The table lists the band gaps of 9 crystals that contain lithium, calculated with LDA in FLEUR MaX-R8.1. Structure relaxation was done separately, with PBEsol, before these calculations. Unlike the other columns, the mean atomic mass does not come from the calculations but from the formula.

| crystal | structure | mean atomic mass (u) | band gap (eV) |
|---|---|---|---|
| Li2MgPb | P6_3/mmc | 61 | 0.00 |
| LiAgGe | P6_3/mmc | 62 | 0.00 |
| LiLaVAs2 | Pmmm | 69 | 0.00 |
| Li3Au | Cu3Au type | 54 | 0.00 |
| Li2NiH4 | I4/mmm | 11 | 0.38 |
| LiNbS2 | P6_3/mmc | 41 | 0.63 |
| LiNbO3 | R-3c | 30 | 2.53 |
| Li4ZrTiO6 | C2 | 22 | 2.92 |
| Li2ClF | P4/mmm | 17 | 6.15 |

Where the mean atomic mass is higher, the band gap is usually smaller. LiNbO3 has a higher mean atomic mass than Li2NiH4, 30 u against 11 u, but a larger band gap, 2.53 eV against 0.38 eV. This runs against the trend.

Compared with measurement, LDA band gaps are usually too small.